Volume per atom and density for a set of crystals that contain silver

For this exercise we computed the volume per atom and density of 9 crystals that contain silver with PBE, using VASP 6.6.1, and collected the results in the following table. Only the mean atomic mass stands apart here, as it is obtained from the formula and not from the calculations.

| crystal | volume per atom (Å³) | mean atomic mass (u) | density (g/cm³) |
|---|---|---|---|
| Zr4Ag (Immm) | 24.7 | 94.55 | 6.36 |
| AgPd2 (R-3m) | 16.0 | 106.90 | 11.09 |
| Ta4Ag (Pm-3m) | 22.6 | 166.33 | 12.24 |
| InAgS (P-6m2) | 24.0 | 84.92 | 5.87 |
| AgCl (rock salt) | 22.0 | 71.66 | 5.40 |
| AgO (zinc blende) | 16.0 | 61.93 | 6.41 |
| AgO (Cccm) | 15.1 | 61.93 | 6.83 |
| KAg (CsCl type) | 35.2 | 73.48 | 3.47 |
| AgSnCl2 (P-3m1) | 27.3 | 74.37 | 4.52 |

As for the volume per atom, the two ends of the range are marked by KAg with 35.2 Å³ and by AgO (Cccm) with 15.1 Å³. There is a general tendency in the table for the volume per atom to decrease as the density increases. Contrary to this tendency, Ta4Ag has a higher density than AgO (zinc blende) (12.24 g/cm³ against 6.41 g/cm³), while its volume per atom is larger (22.6 Å³ against 16.0 Å³). Although Ta4Ag has the larger volume per atom, it is the denser of the two, because its atoms are heavier on average: 166.33 u against 61.93 u for AgO (zinc blende). Since density is the mean atomic mass divided by the volume per atom, this difference in mass accounts for the result. With densities of 6.36 g/cm³ and 6.41 g/cm³, Zr4Ag and AgO (zinc blende) are practically alike in this respect, but their volumes per atom of 24.7 Å³ and 16.0 Å³ are clearly apart.